The table lists electron mean free path at 300 K and density for 12 crystals of space group Fm-3m. All values were calculated at the r2SCAN level with the unnamed plane-wave code.

| crystal | electron mean free path at 300 K (nm) | density (g/cm³) |
|---|---|---|
| TiIr7 | 8.2 | 20.3 |
| AlRh7 | 6.7 | 11.4 |
| Nb3W | 5.1 | 11.1 |
| V3W | 3.4 | 10.1 |
| NiCu7 | 39.4 | 9.3 |
| InCu7 | 22.6 | 9.2 |
| Ni6Cu2C | 31.4 | 8.9 |
| Ba2TiTaO6 | 13.2 | 7.5 |
| Sc6Ga2O | 2.2 | 4.2 |
| Al7Cu | 14.8 | 3.4 |
| LaMg3 | 9.1 | 3.3 |
| Sc6Al2O | 2.4 | 3.3 |

Compare NiCu7 and InCu7. The density is almost equal (9.3 g/cm³ and 9.2 g/cm³). The electron mean free path at 300 K is clearly different (39.4 nm and 22.6 nm). We see no clear pattern between density and electron mean free path at 300 K in this set. 3 crystals in the table contain oxygen. Their mean density is 5.0 g/cm³, compared with 9.7 g/cm³ for the remaining ones.